Elastic constant C12, transverse speed of sound, static permittivity and elastic constant C33 for a set of crystals of two elements

For 9 crystals of two elements, the elastic constant C12, transverse speed of sound, static permittivity and elastic constant C33 were calculated in the unnamed code at the r2SCAN level and are listed below.

| crystal | C12 (GPa) | transverse speed of sound (km/s) | static relative permittivity | C33 (GPa) |
|---|---|---|---|---|
| SiO2 (P3_221) | 8.9 | 4.077 | 4 | 106 |
| MgTe (NiAs type) | 37.6 | 2.244 | 18 | 101 |
| Y2S3 (P-3m1) | 66.5 | 2.074 | 21 | 82 |
| SrO (NiAs type) | 68.1 | 3.098 | 14 | 239 |
| GeC (P3m1) | 89.5 | 5.253 | 11 | 472 |
| ZrO2 (I4_1/amd) | 109.2 | 2.896 | 15 | 226 |
| Y2O3 (R-3c) | 135.0 | 3.602 | 15 | 183 |
| In2O3 (R-3c) | 157.6 | 3.080 | 12 | 227 |
| Ga2O3 (R-3c) | 186.6 | 4.008 | 14 | 377 |

- The highest static permittivity in the table belongs to Y2S3 (21), the lowest to SiO2 (4).
- Transverse speed of sound and static permittivity tend to move in opposite directions here, with some exceptions.
- Compare Y2O3 with In2O3. The transverse speed of sound of Y2O3 is higher (3.602 km/s against 3.080 km/s), yet its static permittivity (15) is higher than that of In2O3 (12).
- Close in transverse speed of sound (4.077 km/s vs. 4.008 km/s), SiO2 and Ga2O3 still differ clearly in static permittivity: 4 against 14.